Computed maximum gap near the Fermi level and distance to the site's neighbours for point defects in crystals that contain tellurium

Each of the 15 point defects in crystals that contain tellurium below is given with its maximum gap near the Fermi level and distance to the site's neighbours. These were calculated with PBEsol in GPAW.

```
crystal,crystal structure,defect,max. gap near the Fermi level (eV),mean distance to neighbours (Å)
ZnTe,zinc blende,"Cd-doped, cell of 32 atoms",1.215,2.77
GaTe,–,"8.33% Si, sheet",0.920,2.57
ZnCdTe2,P3m1,"Se-doped, cell of 36 atoms",0.781,2.59
GeBi2Te4,–,"Cd-doped, sheet, cell of 28 atoms",0.630,3.04
Zn2TeS,R3m,"Br-doped, cell of 28 atoms",0.616,2.69
AlInTeC,R3m,14.3% As,0.574,2.43
WTe2,–,"25% Ta, sheet",0.549,2.77
InTe,–,"25% Pb, sheet",0.512,2.99
Bi2Te3,–,"25% Si, sheet",0.501,2.85
CdTe,zinc blende,"Fe-doped, cell of 32 atoms",0.379,2.60
CdCu2SnTe4,I-42m,"Ag-doped, cell of 32 atoms",0.318,2.71
GeTe,R3m,"Br-doped, cell of 32 atoms",0.248,3.03
Ge2TeSe,–,"25% Li, sheet",0.232,2.80
BeTe,wurtzite,25% Bi,0.213,2.55
Ge6Te5S,P1,"Ga-doped, cell of 24 atoms",0.210,2.95
```

Cd-doped ZnTe has the largest maximum gap near the Fermi level in the table, 1.215 eV. Ga-doped Ge6Te5S has the smallest maximum gap near the Fermi level, 0.210 eV. Knowing the distance to the site's neighbours of a crystal here says little about its maximum gap near the Fermi level.